Table of distance to the site's neighbours, change in volume per atom and maximum gap near the Fermi level for silicon-doped crystals

Listed below are 8 silicon-doped crystals together with their distance to the site's neighbours, change in volume per atom and maximum gap near the Fermi level, as obtained from calculations with PBEsol in VASP.

```
crystal      crystal structure                                                                 defect  mean distance to neighbours (Å)  change in volume (%)  max. gap near the Fermi level (eV)
BN                      Cmc2_1  Si-doped, +1.6% biaxial strain in the (11-20) plane, cell of 32 atoms                             1.84                   1.8                               2.706
Na3AsS4                  I-43m                                             Si-doped, cell of 32 atoms                             2.14                  -1.3                               1.428
ZrCoSb            half-Heusler                                             Si-doped, cell of 24 atoms                             2.54                  -1.5                               0.998
Ir2SbAsS2                 P2_1                                             Si-doped, cell of 24 atoms                             2.40                  -2.0                               1.128
GaAlN2                    P3m1   Si-doped, +1.6% biaxial strain in the (0001) plane, cell of 32 atoms                             1.81                   0.2                               2.421
AlN                  rock salt                                             Si-doped, cell of 54 atoms                             2.01                   0.6                               3.876
AlInP2                    P3m1                                             Si-doped, cell of 36 atoms                             2.49                   0.4                               1.046
Al7Sb3As2P2                R3m                                             Si-doped, cell of 42 atoms                             2.44                  -0.1                               0.587
```

As a rule, though not without exceptions, a larger maximum gap near the Fermi level is accompanied by a smaller distance to the site's neighbours. A counterexample is provided by Si-doped AlN and Si-doped GaAlN2. The former has the larger maximum gap near the Fermi level, 3.876 eV as opposed to 2.421 eV, but the larger distance to the site's neighbours, 2.01 Å as opposed to 1.81 Å. Averaged over the 3 crystals that contain nitrogen, the maximum gap near the Fermi level is 3.001 eV. The average for the other crystals is 1.037 eV.